This table covers 8 crystals of space group Amm2 that contain zinc. Their band gap, volume per atom and lattice parameter c were obtained from calculations with PBE in SIESTA.

```
crystal     band gap (eV)  volume per atom (Å³)  c (Å)
MgZn3O4              1.43                12.924   7.92
Zn3CdO4              0.49                14.114   8.39
MgZn2CdO4            0.81                14.123   8.37
CaZn3O4              1.38                14.259   8.35
Zn4SeO3              0.00                14.996   8.81
Zn4Se3O              0.00                20.873   8.88
BaCaLi2Zn2           0.00                24.478  10.36
BaCaMg2Zn2           0.00                25.937  10.46
```

In most pairs of crystals, the one whose lattice parameter c is larger has the smaller band gap. The lattice parameter c hardly distinguishes Zn3CdO4 from CaZn3O4, at 8.39 Å and 8.35 Å, whereas the band gap differs clearly: 0.49 eV against 1.38 eV.